## Point defects in crystals that contain magnesium: gap between filled and empty levels and maximum shift of a host atom

For 12 point defects in crystals that contain magnesium, the table gives gap between filled and empty levels and maximum shift of a host atom as calculated with PBE in the unnamed code.

| crystal | crystal structure | defect | gap between filled and empty levels (eV) | max. shift of a host atom (Å) |
|---|---|---|---|---|
| Mg2SiO4 | spinel | Mg-on-Si antisite, cell of 56 atoms | 0.00 | 0.27 |
| Mg3AlGaO6 | R3m | Ga vacancy, cell of 43 atoms | 0.00 | 0.43 |
| MgZnO2 | Cmmm | Mg vacancy, cell of 31 atoms | 0.00 | 0.30 |
| MgZn2CdTe4 | P-4m2 | Te vacancy (next to 2 Mg and 2 Zn), cell of 31 atoms | 1.32 | 1.19 |
| MgTi2GeO6 | R3 | Ge vacancy, cell of 39 atoms | 1.28 | 0.38 |
| MgCdSn2O6 | R3 | Cu interstitial, cell of 41 atoms | 0.00 | 0.33 |
| Mg2SiSnN4 | I-4 | Mg vacancy (site 2 of 2), cell of 39 atoms | 0.00 | 0.21 |
| Mg2ZnCdO4 | Cm | Zn vacancy, cell of 31 atoms | 0.00 | 0.52 |
| Ca2Mg4AsN3 | Cm | Ca interstitial, cell of 51 atoms | 0.44 | 1.82 |
| MgZn3Cd2O6 | Cm | O interstitial, cell of 37 atoms | 0.71 | 0.81 |
| MgZn2S3 | R3m | S vacancy (site 1 of 6), cell of 35 atoms | 1.72 | 0.83 |
| Na6MgO4 | P6_3mc | Na interstitial, cell of 45 atoms | 0.00 | 0.52 |

A tendency is clear: where the maximum shift of a host atom is larger, the gap between filled and empty levels is mostly larger too. Against the trend, the gap between filled and empty levels of the Zn vacancy in Mg2ZnCdO4 (0.00 eV) is smaller than that of the Ge vacancy in MgTi2GeO6 (1.28 eV), even though the maximum shift of a host atom of the Zn vacancy in Mg2ZnCdO4 is larger, 0.52 Å against 0.38 Å. A mean maximum shift of a host atom of 0.45 Å belongs to the 8 crystals that contain oxygen. For the remaining crystals it is 1.01 Å.